The values in the table were not taken from experiment but calculated with PET-OMat-S in UPET: they gave the minimum optical phonon frequency, longitudinal speed of sound and density of 9 crystals of space group Pm that contain platinum.

| crystal | min. optical phonon at Γ (cm⁻¹) | longitudinal speed of sound (km/s) | density (g/cm³) |
|---|---|---|---|
| Ti3PtSi4 | 78.47 | 5.82 | 6.25 |
| Co3PtSi4 | 111.63 | 6.11 | 7.93 |
| CoNi2PtSi2Ge2 | 104.62 | 5.26 | 8.73 |
| Ni2PdPtSi2Ge2 | 95.62 | 4.94 | 8.91 |
| Ni2PtIrSi2Ge2 | 93.92 | 4.94 | 10.24 |
| NiPt4Mo2Si5 | 48.77 | 5.02 | 10.90 |
| CoPt2IrSi4 | 72.85 | 5.29 | 10.97 |
| FeCoNiPt | 57.54 | 4.58 | 12.33 |
| Co2Pt2SiGe | 62.60 | 4.42 | 12.71 |

In this set, the density ranged from 6.25 g/cm³ for Ti3PtSi4 to 12.71 g/cm³ for Co2Pt2SiGe. The table showed a tendency for the longitudinal speed of sound to be lower in crystals whose density was higher. For CoPt2IrSi4 compared with Ni2PdPtSi2Ge2, the tendency was reversed. The density was 10.97 g/cm³ against 8.91 g/cm³, while the longitudinal speed of sound was 5.29 km/s against 4.94 km/s, so CoPt2IrSi4 had the higher density and still the higher longitudinal speed of sound. The calculations said nothing about whether every one of these crystals can be synthesised. Some are known only as predictions.